The table below gives Young's modulus and volume per atom for 8 crystals of space group Cmmm that contain iridium. All values were obtained from MACE-MPA-0 calculations carried out in MACE.

```
crystal     Young's modulus (GPa)  volume per atom (Å³)
TiAl8Ir3                    153.3                 17.71
Ir3RuSi8                     65.7                 15.62
CoPdIr2Si8                   83.2                 15.08
CoIr2RuSi8                   69.8                 14.86
Ni3IrSi8                    116.2                 14.00
Co5Ir                       298.5                 11.66
NbIr2RuO8                   175.8                 11.40
Ir3WO8                      204.2                 11.40
```

In general, the Young's modulus is lower where the volume per atom is larger, with some exceptions. An example that departs from the trend is TiAl8Ir3. Its volume per atom of 17.71 Å³ lies above the 14.86 Å³ of CoIr2RuSi8, yet its Young's modulus is higher: 153.3 GPa against 69.8 GPa.